Below are transverse speed of sound and Young's modulus of 12 crystals that contain titanium, calculated with MACE-MPA-0 using MACE 0.3.16. Only the mean atomic mass is not a calculated value. It follows from the formula.

```
crystal                mean atomic mass (u)  transverse speed of sound (km/s)  Young's modulus (GPa)
ZrTi5C2N2 (C2)                           38                              4.30                 249.13
Sr2TiNbO6 (P4/mmm)                       41                              4.14                 230.49
HfTi2TaO8 (Pm)                           49                              3.38                 205.86
Ti5V3Cr16 (P-43m)                        51                              3.01                 157.38
Ti3Ni5 (Amm2)                            55                              2.67                 138.11
Ti2FeMo (P2/m)                           62                              3.03                 172.00
HfTiTa2Si8 (Cm)                          68                              3.78                 266.96
TiTaCo5Ru (Pmm2)                         78                              2.96                 239.73
Hf2TiTaN4 (P2/m)                         80                              3.06                 302.04
Ti2MnAl2FePt2 (P-4m2)                    81                              2.49                 162.09
TiNbMo2 (Imm2)                           83                              2.78                 177.14
TiTaNb2Re4 (P2/m)                       145                              2.77                 305.91
```

Crystals with a higher transverse speed of sound mostly have a lower mean atomic mass. Hf2TiTaN4 and Ti3Ni5 go against this: Hf2TiTaN4 has the higher transverse speed of sound (3.06 km/s vs 2.67 km/s), yet its mean atomic mass is higher (80 u vs 55 u).

HfTiTa2Si8 is likewise an exception. Compared with Ti5V3Cr16, it has the higher transverse speed of sound (3.78 km/s against 3.01 km/s), while its mean atomic mass (68 u) is higher than that of Ti5V3Cr16 (51 u). ZrTi5C2N2 has the highest transverse speed of sound (4.30 km/s), Ti2MnAl2FePt2 the lowest (2.49 km/s).

Keep in mind that this type of calculation doesn't establish that every crystal listed can be made. Some are hypothetical.